### Surface energy and mean nearest-neighbour distance across films with (001) faces that contain palladium

Here are calculated surface energy and mean nearest-neighbour distance for 10 films with (001) faces that contain palladium. The calculations were done with SevenNet-0 in SevenNet.

| crystal | crystal structure | film | surface energy (J/m²) | mean nearest-neighbour distance (Å) |
|---|---|---|---|---|
| HfPdSi(001) | Pnma | 11.3 Å | 1.92 | 2.5554 |
| Pd(001) | Fd-3m | 8.4 Å | 1.51 | 2.6231 |
| NiPd(001) | Pmmn | 21.6 Å | 1.42 | 2.5204 |
| PdSi(001) | Pnma | 6.1 Å | 1.04 | 2.4609 |
| NiPdSi2(001) | P2_1/m | 11.7 Å | 1.02 | 2.3172 |
| NiPd2IrGe2(001) | P-4m2 | 12.9 Å | 0.95 | 2.5146 |
| Au2Pd(001) | I4/mmm | 12.1 Å | 0.91 | 2.8318 |
| PdGe(001) | Pnma | 12.4 Å | 0.78 | 2.5283 |
| PdSb2(001) | Pa-3 | 9.8 Å | 0.27 | 2.6917 |
| PdSe2(001) | Pa-3 | 12.5 Å | -0.02 | 2.5027 |

Of all entries, HfPdSi(001) has the highest surface energy, at 1.92 J/m², and PdSe2(001) has the lowest, at -0.02 J/m². I looked for a link between mean nearest-neighbour distance and surface energy here and did not find a clear one. Averaged over the 3 crystals that contain silicon, the surface energy is 1.33 J/m², against 0.83 J/m² for the rest.